We calculated the outward shift of the neighbours and defect formation energy of 12 oxygen vacancies in crystals that contain oxygen with PBEsol, using VASP 6.6.1. The results are collected in the table.

| crystal | crystal structure | defect | mean outward shift of neighbours (Å) | defect formation energy (eV) |
|---|---|---|---|---|
| Mg4SiGeO8 | P3m1 | O vacancy (site 3 of 4), cell of 27 atoms | -0.22 | 4.13 |
| HfSnO4 | Cmmm | O vacancy (next to 2 Hf and 1 Sn), +3% biaxial strain in the (001) plane, cell of 23 atoms | -0.14 | 4.85 |
| ZrTiPb2O6 | Pmm2 | O vacancy (next to 2 Zr), cell of 29 atoms | 0.02 | 5.21 |
| SiGe2SnO8 | P2 | O vacancy (site 3 of 4), cell of 23 atoms | -0.10 | 3.61 |
| Sr2ZrTiO6 | I4/m | O vacancy (4-fold site), cell of 29 atoms | 0.06 | 6.26 |
| MgZn2CdO4 | R3m | O vacancy (next to 1 Cd and 3 Mg), cell of 31 atoms | -0.04 | 4.63 |
| MgZn3O4 | Pmm2 | O vacancy (next to 1 Mg and 3 Zn), −1% biaxial strain in the (001) plane, cell of 31 atoms | -0.16 | 4.23 |
| LaYTa2O8 | C2 | O vacancy (site 1 of 4), cell of 23 atoms | 0.03 | 6.06 |
| ZrHf2TiO8 | Pm | O vacancy (next to 2 Hf and 1 Ti), cell of 23 atoms | 0.01 | 5.33 |
| NaHO | Pbcm | O vacancy, cell of 23 atoms | -1.10 | 3.82 |
| Y2TaNbO8 | C2 | O vacancy (site 2 of 4), cell of 23 atoms | 0.01 | 6.02 |
| AlInO3 | C2/m | O vacancy (site 1 of 3), cell of 29 atoms | 0.08 | 4.70 |

There was a general trend in the table for the defect formation energy to be higher when the outward shift of the neighbours was larger. Comparing the O vacancy in AlInO3 with the O vacancy in Y2TaNbO8 gave an exception. The O vacancy in AlInO3 had a larger outward shift of the neighbours, 0.08 Å against 0.01 Å, and still a defect formation energy that was lower, 4.70 eV against 6.02 eV. We considered neutral defects only, with energies given for exchange of atoms with the pure elements.